The table below gives calculated values of the minimum optical phonon frequency and lattice parameter a for 12 crystals with the Heusler structure. All calculations used SevenNet-l3i5 as implemented in SevenNet.

| crystal | min. optical phonon at Γ (cm⁻¹) | a (Å) |
|---|---|---|
| TiAgRu2 | -93.9 | 6.2678 |
| ZrAlGa2 | -52.6 | 6.6129 |
| ZnAg2Ge | 65.9 | 6.5740 |
| ZrAlCd2 | 82.8 | 6.8993 |
| Ni2AuSn | 102.0 | 6.1953 |
| NbMn2Al | 103.9 | 6.0118 |
| Ni2RuGe | 107.7 | 5.8775 |
| Ni2ReSn | 114.8 | 6.0922 |
| Zn2FeSi | 116.7 | 6.0968 |
| TaMn2Al | 121.1 | 5.9921 |
| VMn2Al | 122.3 | 5.8135 |
| CoNi2Si | 164.4 | 5.5117 |

Among the crystals listed, the highest minimum optical phonon frequency is found for CoNi2Si, at 164.4 cm⁻¹, while TiAgRu2 has the lowest, at -93.9 cm⁻¹. Crystals with a higher minimum optical phonon frequency tend to have a smaller lattice parameter a. For ZrAlCd2 and TiAgRu2, the trend does not hold: the minimum optical phonon frequency is 82.8 cm⁻¹ for ZrAlCd2 and -93.9 cm⁻¹ for TiAgRu2, whereas the lattice parameter a is 6.8993 Å and 6.2678 Å, respectively, so the lattice parameter a of ZrAlCd2 is larger. A further exception is Zn2FeSi compared with NbMn2Al: its minimum optical phonon frequency is higher (116.7 cm⁻¹ against 103.9 cm⁻¹), yet its lattice parameter a is larger (6.0968 Å against 6.0118 Å). Down the group, the minimum optical phonon frequency varies non-monotonically (VMn2Al 122.3 cm⁻¹, NbMn2Al 103.9 cm⁻¹, TaMn2Al 121.1 cm⁻¹). The table reports imaginary phonon frequencies with a negative sign. A structure showing one or more of them is unstable in its present form.